# Density of states near the Fermi level, formation energy and mean nearest-neighbour distance of crystals of space group P-62m

The table lists density of states near the Fermi level, formation energy and mean nearest-neighbour distance for 13 crystals of space group P-62m. All values were calculated with PBEsol in GPAW.

\begin{tabular}{lrrr}
\hline
crystal & DOS within 0.2 eV of the Fermi level (states/eV per atom) & formation energy (eV/atom) & mean nearest-neighbour distance (Å) \\
\hline
NbCoB & 0.9 & -0.618 & 2.26 \\
NbCoSi & 0.9 & -0.704 & 2.43 \\
Ti3Co3Si2Pb & 0.8 & -0.527 & 2.38 \\
YMgPt & 0.7 & -0.917 & 2.82 \\
TiCoSi & 0.7 & -0.855 & 2.39 \\
TiGaNi & 0.7 & -0.594 & 2.48 \\
Mo6Si2Ge & 0.6 & -0.204 & 2.55 \\
HfRuP & 0.6 & -1.142 & 2.52 \\
Li5Mg & 0.5 & -0.022 & 3.05 \\
Zr3Cu4Ge2 & 0.4 & -0.547 & 2.52 \\
ZrReSi & 0.3 & -0.821 & 2.58 \\
Zr3P2S3 & 0.2 & -1.270 & 2.55 \\
LuAgSi & 0.2 & -0.628 & 2.70 \\
\hline
\end{tabular}

Of all entries, Li5Mg shows the largest mean nearest-neighbour distance (3.05 Å) and NbCoB the smallest (2.26 Å). Sorting by density of states near the Fermi level brings out an inverse trend. A higher density of states near the Fermi level generally means a smaller mean nearest-neighbour distance. The tendency does not always hold. For YMgPt, the density of states near the Fermi level is higher than for Zr3Cu4Ge2 (0.7 states/eV per atom against 0.4 states/eV per atom), and still its mean nearest-neighbour distance is larger (2.82 Å against 2.52 Å). Also against the tendency: Li5Mg has a higher density of states near the Fermi level than Zr3P2S3 (0.5 states/eV per atom and 0.2 states/eV per atom), while its mean nearest-neighbour distance is larger (3.05 Å and 2.55 Å).